This table collects our r2SCAN results for the surface energy, minimum direct gap, ionisation energy and electron affinity of 16 films with (010) faces. We run all calculations in GPAW 26.7.0.

\begin{tabular}{lrrrrrr}
\hline
crystal & crystal structure & film & surface energy (J/m²) & minimum direct gap (eV) & ionisation energy (eV) & electron affinity (eV) \\
\hline
RbO(010) & Immm & 11.9 Å & 0.305 & 1.69 & 2.70 & 1.0 \\
HfO2(010) & P2\_1/c & 10.3 Å & 2.915 & 2.27 & 3.77 & 1.5 \\
ZrO2(010) & P2\_1/c & 7.8 Å & 2.547 & 2.53 & 3.81 & 1.3 \\
In3SbP2(010) & Imm2 & 6.4 Å & 0.717 & 0.87 & 4.73 & 4.4 \\
Al2InSb3(010) & Imm2 & 20.2 Å & 0.638 & 1.44 & 4.95 & 4.1 \\
YScO3(010) & P2\_1/m & 7.5 Å & 1.284 & 3.94 & 5.03 & 1.2 \\
Zn2BeTeS2(010) & Imm2 & 7.8 Å & 0.462 & 2.07 & 5.06 & 3.1 \\
Al5GaSb6(010) & Cm & 6.6 Å & 0.695 & 0.48 & 5.08 & 4.8 \\
In3SbAsP(010) & Cm & 8.7 Å & 0.529 & 1.28 & 5.11 & 3.8 \\
CuAgS(010) & Pnma & 4.0 Å & 0.312 & 2.69 & 5.44 & 2.9 \\
Cd2TeSe(010) & Pmn2\_1 & 8.9 Å & 0.271 & 1.69 & 5.72 & 4.0 \\
Zn3SeS2(010) & Imm2 & 11.6 Å & 0.546 & 2.52 & 6.03 & 3.5 \\
Cd3Se2S(010) & Cmc2\_1 & 11.0 Å & 0.357 & 1.63 & 6.03 & 4.4 \\
PbF2(010) & Pnma & 5.8 Å & 0.368 & 4.80 & 6.29 & 1.5 \\
Au2O3(010) & Fdd2 & 12.8 Å & 1.398 & 0.51 & 6.70 & 6.3 \\
HfTiO4(010) & P2\_12\_12 & 5.1 Å & 1.297 & 3.38 & 7.01 & 3.6 \\
\hline
\end{tabular}

PbF2(010) has the largest minimum direct gap in the table, 4.80 eV, and Al5GaSb6(010) has the smallest minimum direct gap, 0.48 eV. Sorting the rows by minimum direct gap shows that the electron affinity mostly drops along the way, so a larger minimum direct gap tends to mean a smaller electron affinity. HfTiO4(010) and RbO(010) go against this tendency. The minimum direct gap of HfTiO4(010) is larger (3.38 eV against 1.69 eV), yet its electron affinity is larger (3.6 eV against 1.0 eV). The mean minimum direct gap comes to 1.02 eV for the 4 crystals that contain antimony and to 2.48 eV for the others. With almost equal minimum direct gap, 2.53 eV for ZrO2(010) and 2.52 eV for Zn3SeS2(010), the two crystals still differ clearly in electron affinity (1.3 eV and 3.5 eV).